# Density and mean nearest-neighbour distance of crystals of space group P3m1

Listed: density and mean nearest-neighbour distance of 12 crystals of space group P3m1, computed with PBEsol in Quantum ESPRESSO 7.5.

\begin{tabular}{lrr}
\hline
crystal & density (g/cm³) & mean nearest-neighbour distance (Å) \\
\hline
GaB2SbN2 & 5.7 & 1.816 \\
Ga8AsN7 & 6.1 & 1.984 \\
ZrTiVN3 & 6.5 & 2.117 \\
SiGePbC & 6.8 & 2.118 \\
B2SbAs & 5.8 & 2.122 \\
Ti2NbW3N6 & 11.5 & 2.153 \\
V3Ga2WC2 & 8.7 & 2.182 \\
Ga3InAs4 & 5.4 & 2.476 \\
Al2GaSb2As & 4.5 & 2.558 \\
In3As2P & 5.3 & 2.589 \\
In2AuPd2 & 11.3 & 2.666 \\
Zr4Ge3Sn & 6.8 & 2.692 \\
\hline
\end{tabular}

Of all entries, Ti2NbW3N6 has the highest density (11.5 g/cm³) and Al2GaSb2As the lowest (4.5 g/cm³). The mean nearest-neighbour distance and the density appear unrelated here. Similar mean nearest-neighbour distance does not imply similar density, as shown by Ti2NbW3N6 (2.153 Å, 11.5 g/cm³) and V3Ga2WC2 (2.182 Å, 8.7 g/cm³). A mean density of 5.4 g/cm³ is found for the 5 crystals that contain arsenic, against 8.2 g/cm³ for the rest.